Calculated formation energy, density and volume per atom of crystals of space group P3m1 that contain tin

This table lists the formation energy, density and volume per atom of 10 crystals of space group P3m1 that contain tin, which I calculated with r2SCAN in VASP. The mean atomic mass is not a result of the calculations. It follows directly from each formula.

```
crystal      formation energy (eV/atom)  density (g/cm³)  volume per atom (Å³)  mean atomic mass (u)
Zn2CdSnO4                        -1.279              6.1                  14.5                 53.23
MgSnPbTe3                        -0.561              6.5                  31.3                122.17
In4Au3Sn2                        -0.230              9.8                  24.2                143.07
Au3PdSn                          -0.109             13.8                  19.7                163.21
ZnSnN2                           -0.001              6.5                  13.6                 53.03
Si5Ge6Sn                          0.068              4.3                  22.5                 57.91
Ag2AuSn                           0.108             11.3                  19.6                132.85
Ge4SnPb                           0.135              6.1                  27.8                102.74
Si9Sn7                            0.253              4.3                  26.3                 67.73
Si5Ge4Sn3C4                       0.487              4.9                  17.7                 52.19
```

On the whole, a higher mean atomic mass goes with a higher density in this table. Against this tendency, the density of Si9Sn7 (4.3 g/cm³) is lower than that of ZnSnN2 (6.5 g/cm³), although Si9Sn7 has a higher mean atomic mass (67.73 u against 53.03 u). The larger volume per atom of Si9Sn7 explains why it is less dense than ZnSnN2 despite its heavier atoms. It is 26.3 Å³, while that of ZnSnN2 is 13.6 Å³. Because density is mean atomic mass divided by volume per atom, this is the whole reason.